# The electron affinity, ionisation energy and minimum direct gap of films that contain barium

This table collects calculated electron affinity, ionisation energy and minimum direct gap for 7 films that contain barium. The calculations were carried out in VASP with TPSS. Prior to the calculations reported here, each structure was relaxed with PBEsol.

```
crystal         crystal structure                     film  electron affinity (eV)  ionisation energy (eV)  minimum direct gap (eV)
BaSrZr2O6(100)              I-42m                   11.6 Å                   2.136                    5.79                      3.8
Ba2SnO4(001)                    –  13 Å, Ba at the surface                   1.095                    3.71                      2.7
BaSe(001)               rock salt                    9.9 Å                   2.244                    4.20                      2.0
BaSnS2(010)                     –  12 Å, Ba at the surface                   1.798                    3.71                      2.0
BaCl2(10-10)                P-62m                   20.8 Å                   2.068                    6.90                      4.8
BaSnPbO4(001)                   –  13 Å, Pb at the surface                   2.670                    5.10                      2.9
BaSn2PbS4(010)                  –  12 Å, Pb at the surface                   3.015                    4.89                      1.9
```

- There is a general tendency for the ionisation energy to be higher where the minimum direct gap is larger.
- Ba2SnO4(001) and BaSn2PbS4(010) are a case where the tendency fails, since Ba2SnO4(001) has the larger minimum direct gap (2.7 eV compared with 1.9 eV) but an ionisation energy that is lower (3.71 eV compared with 4.89 eV).
- The minimum direct gap is largest for BaCl2(10-10), at 4.8 eV, and smallest for BaSn2PbS4(010), at 1.9 eV.
- Taking the 4 crystals that contain tin on their own gives a mean minimum direct gap of 2.4 eV, while the rest of the table averages 3.5 eV.